Calculated values of the minimum optical phonon frequency, transverse speed of sound and Poisson's ratio are given below for 11 crystals that contain yttrium. They were obtained with MACE-MPA-0+D3(BJ), using MACE.

| crystal | min. optical phonon at Γ (cm⁻¹) | transverse speed of sound (km/s) | Poisson's ratio |
|---|---|---|---|
| YTaO4 (C2/m) | 40.5 | 2.53 | 0.381 |
| LuYTa2O8 (P2) | 94.8 | 2.70 | 0.299 |
| LaYTa2O8 (C2) | 104.1 | 2.96 | 0.304 |
| ErYV2O8 (I-4) | 120.2 | 3.22 | 0.324 |
| Y2SiGeO7 (Cm) | 95.6 | 3.40 | 0.329 |
| Y3NbO7 (Cmcm) | -92.6 | 4.04 | 0.277 |
| YSc2In3N6 (C2/m) | 127.6 | 4.17 | 0.241 |
| YScAl2O6 (P-3m1) | 122.5 | 4.56 | 0.290 |
| Y2Sc3AlN6 (Cm) | 126.9 | 4.93 | 0.206 |
| Y2Sc2AlN5 (C2/m) | -123.7 | 4.93 | 0.227 |
| KYSi2O6 (I-42m) | 32.2 | 5.70 | 0.214 |

Crystals with a higher Poisson's ratio tend to have a lower transverse speed of sound. The tendency does not hold for Y2SiGeO7 and LuYTa2O8. Here Y2SiGeO7 has the higher Poisson's ratio (0.329, against 0.299 for LuYTa2O8), but its transverse speed of sound, 3.40 km/s, is higher than the 2.70 km/s found for LuYTa2O8. By the convention adopted for the table, imaginary phonon frequencies are reported as negative numbers. A structure for which such a frequency is found is not stable in the form in which it was computed. Whether each of these crystals can actually be made is not established by such calculations. Some are known only as computed structures.